### Calculated gap between filled and empty levels and maximum atomic spin moment, point defects in crystals that contain sulfur

I computed gap between filled and empty levels and maximum atomic spin moment for 7 point defects in crystals that contain sulfur with PBE, using VASP 6.6.1. The results are in the table.

```
crystal    crystal structure                               defect  gap between filled and empty levels (eV)  max. spin moment of an atom (μB)
MnZnS2                    Cm  Zn-on-Mn antisite, cell of 32 atoms                                      1.20                              4.14
Ca2CdHgS4               P3m1           As-doped, cell of 32 atoms                                      0.09                              0.34
LaGdSO2                 P3m1                              16.7% F                                      0.00                              6.62
SrLiSbS3              P2_1/c           Ni-doped, cell of 24 atoms                                      0.16                              0.78
Sn2Se3S                    –    Al-doped, sheet, cell of 36 atoms                                      0.00                              0.04
GaS                        –                      5.56% As, sheet                                      0.17                              0.20
MnCd2S3                 P3m1            P-doped, cell of 24 atoms                                      0.00                              4.27
```

Sorting by gap between filled and empty levels gives no clear order in the maximum atomic spin moment.